# Computed gap between filled and empty levels, outward shift of the neighbours and maximum shift of a host atom of selected point defects in crystals that contain carbon

VASP 6.6.1 calculations at the PBEsol level gave the gap between filled and empty levels, outward shift of the neighbours and maximum shift of a host atom of 7 point defects in crystals that contain carbon shown in the table.

```
crystal  crystal structure                                                               defect  gap between filled and empty levels (eV)  mean outward shift of neighbours (Å)  max. shift of a host atom (Å)
TiSiC2              P6_3mc                                         Ti vacancy, cell of 31 atoms                                      0.35                                  0.54                           1.41
Si4SnC5                R3m                           Si vacancy (site 2 of 4), cell of 39 atoms                                      0.00                                  0.26                           0.30
Si5SnC6               P3m1                     Si-on-C antisite (site 5 of 6), cell of 48 atoms                                      0.18                                  0.23                           0.30
SnC                 P6_3mc                           Sn vacancy (site 1 of 2), cell of 31 atoms                                      0.00                                  0.20                           0.21
Si3C3N8                 Pm                     Si-on-C antisite (site 1 of 3), cell of 42 atoms                                      2.28                                  0.19                           0.21
SiC                   Imm2  Si vacancy, −3% biaxial strain in the (110) plane, cell of 31 atoms                                      0.00                                  0.09                           0.14
ZrSiC2                 R3m                                  Si-on-Zr antisite, cell of 28 atoms                                      1.20                                 -0.19                           0.25
```

The 3 crystals that contain tin have a mean gap between filled and empty levels of 0.06 eV. For the others, the mean is 0.96 eV. A clear trend of the outward shift of the neighbours with the gap between filled and empty levels is not found for these crystals.